PET-OMAD-S calculations in UPET supplied the substitution energy and distance to the site's neighbours of the 14 molybdenum-doped crystals in the following table.

```
crystal    crystal structure                                                                defect  substitution energy (eV)  mean distance to neighbours (Å)
TaNbO5                    Pm                                            Mo-doped, cell of 28 atoms                      3.43                           1.9393
Ti2GeC              P6_3/mmc                                            Mo-doped, cell of 32 atoms                      1.09                           2.1116
ZrTi3N4                Pm-3m                                            Mo-doped, cell of 32 atoms                      2.88                           2.1241
Hf2TiC3                 Cmmm                                            Mo-doped, cell of 24 atoms                      1.27                           2.2475
ZrHfC2                  R-3m    Mo-doped, +1% biaxial strain in the (0001) plane, cell of 32 atoms                      1.78                           2.2806
ZrTaC2                P4/mmm   Mo-doped, −1.6% biaxial strain in the (001) plane, cell of 32 atoms                      1.69                           2.2865
WSi2                  I4/mmm   Mo-doped, −3.6% biaxial strain in the (001) plane, cell of 27 atoms                     -0.53                           2.5714
TiCoNiSi3                R3m    Mo-doped, −1% biaxial strain in the (0001) plane, cell of 24 atoms                      0.80                           2.5809
HfTiSi4                 F222                                            Mo-doped, cell of 36 atoms                     -0.13                           2.6651
TiTaSi4                 F222                                            Mo-doped, cell of 36 atoms                      0.50                           2.8328
NbCr2            cubic Laves                                            Mo-doped, cell of 24 atoms                      0.29                           2.8571
Ti                       hcp  Mo-doped, +1.6% biaxial strain in the (0001) plane, cell of 36 atoms                      0.49                           2.8731
ZrCr2            cubic Laves                                            Mo-doped, cell of 24 atoms                      0.45                           2.9035
Nb3Al                  Pm-3n                                            Mo-doped, cell of 32 atoms                     -0.07                           2.9628
```

- Of the crystals in the table, Mo-doped TaNbO5 has the highest substitution energy, at 3.43 eV, and Mo-doped WSi2 the lowest, at -0.53 eV.
- On the whole, the distance to the site's neighbours is smaller where the substitution energy is higher.
- Mo-doped Ti and Mo-doped WSi2 do not fit the pattern. With 0.49 eV, Mo-doped Ti has a higher substitution energy than Mo-doped WSi2 with -0.53 eV, yet the distance to the site's neighbours of Mo-doped Ti (2.8731 Å) is larger than that of Mo-doped WSi2 (2.5714 Å).
- Averaged over the 4 crystals that contain silicon, the substitution energy is 0.16 eV, against 1.33 eV for the others.

Defect energies are for neutral defects, with atoms exchanged with the pure elements.